# Computed elastic constant C33, elastic constant C13, volume per atom and elastic constant C11 across crystals that contain silver

Here are 9 crystals that contain silver with their elastic constant C33, elastic constant C13, volume per atom and elastic constant C11. Every value was computed with LDA, and the runs were done in SIESTA 5.4.2.

```
crystal             C33 (GPa)  C13 (GPa)  volume per atom (Å³)  C11 (GPa)
Ag3Pd (P-6m2)             259     101.10                15.566     241.60
AgH (wurtzite)            165      91.52                10.456     150.04
InAgO (P4/mmm)            189      86.78                16.377     100.42
Zn2AlAgS4 (I-42m)         105      70.86                19.667     104.10
BaNiAgP2 (I-4m2)           58      60.47                18.849     151.11
CuAgBr2 (P3m1)             84      48.86                24.097      51.69
CdAg2GeTe4 (I-42m)         61      46.99                30.889      62.47
CuAgI2 (P3m1)              77      39.16                29.052      55.46
AgI (wurtzite)             56      35.43                32.729      47.86
```

Sorting the table by volume per atom shows that the elastic constant C13 mostly goes the other way, so a larger volume per atom tends to go with a lower elastic constant C13. An exception to this trend shows up with Ag3Pd and AgH. Although Ag3Pd has the larger volume per atom of the two (15.566 Å³ against 10.456 Å³), its elastic constant C13 is higher, at 101.10 GPa against 91.52 GPa. AgI stands out with the largest volume per atom in the table (32.729 Å³), and AgH has the smallest volume per atom (10.456 Å³).